Calculations with PBE in GPAW 26.7.0 provided the mean nearest-neighbour distance, density of states near the Fermi level and work function of 8 films with (110) faces, which are presented in the following table.

```
crystal        crystal structure                     film  mean nearest-neighbour distance (Å)  DOS within 0.2 eV of the Fermi level (states/eV per atom)  work function (eV)
LiInAgGe(110)                  –   9 Å, In at the surface                                 2.85                                                       0.27               3.672
AlCu(110)                 P4/mmm                    4.1 Å                                 2.59                                                       0.41               4.322
CoNiSi4(110)            I4_1/amd                    3.8 Å                                 2.30                                                       0.51               4.639
V2BC(110)                 P4/mmm                    4.2 Å                                 2.07                                                       0.61               4.540
AlCo(110)              CsCl type                    8.1 Å                                 2.44                                                       0.74               4.857
Fe(110)                        –  10 Å, Fe at the surface                                 2.45                                                       1.16               4.827
FeNi(110)                 P4/nmm                    3.5 Å                                 2.42                                                       1.24               4.539
Ca(110)                      fcc                    9.8 Å                                 3.86                                                       1.38               2.832
```

Taken across the table, work function and density of states near the Fermi level vary without any evident pattern between them. V2BC(110) and FeNi(110) have nearly the same work function (4.540 eV and 4.539 eV), yet their density of states near the Fermi level values differ clearly, at 0.61 states/eV per atom against 1.24 states/eV per atom. The highest density of states near the Fermi level in the table belongs to Ca(110), with 1.38 states/eV per atom. At the other end of the range lies LiInAgGe(110), with 0.27 states/eV per atom.